Calculations with PET-OMAD-S in UPET provided the maximum zone-centre phonon frequency without LO shift, formation energy and Young's modulus of 10 crystals that contain tin, which are summarized in the table below. Not every crystal considered here is necessarily one that can be made. The calculations do not decide this, and some of the structures exist only on paper.

| crystal | max. phonon at Γ, no LO shift (cm⁻¹) | formation energy (eV/atom) | Young's modulus (GPa) |
|---|---|---|---|
| Li4AlAgSn2 (C2/m) | 376.9 | -0.26 | 44.68 |
| CaLi2HfSn4 (P4/mmm) | 330.9 | -0.46 | 84.60 |
| Si4GeSn (Imm2) | 456.6 | 0.08 | 97.65 |
| Ge3Sn5C2 (I-4m2) | 490.6 | 0.48 | 78.63 |
| CdSnAsP (R3m) | 284.1 | 0.01 | 41.19 |
| Si11Sn (Cm) | 494.5 | 0.05 | 112.13 |
| Y2Al3SiSn (Cm) | 324.7 | -0.50 | 116.40 |
| La4AlAgSn2 (C2/m) | 229.0 | -0.62 | 58.50 |
| Rb2Mg5Sn3 (I4/mmm) | 260.9 | -0.23 | 29.11 |
| Cs2Sn2BrCl5 (Cmmm) | 231.6 | -1.46 | 24.13 |

- When the crystals are compared pairwise, the one with the higher maximum zone-centre phonon frequency without LO shift mostly has the higher formation energy too.
- Against this trend, Li4AlAgSn2 has a higher maximum zone-centre phonon frequency without LO shift than CdSnAsP (376.9 cm⁻¹ versus 284.1 cm⁻¹), and still the formation energy of Li4AlAgSn2 is lower: -0.26 eV/atom against 0.01 eV/atom.
- Of all entries, Cs2Sn2BrCl5 shows the lowest formation energy, -1.46 eV/atom, and Ge3Sn5C2 the highest, 0.48 eV/atom.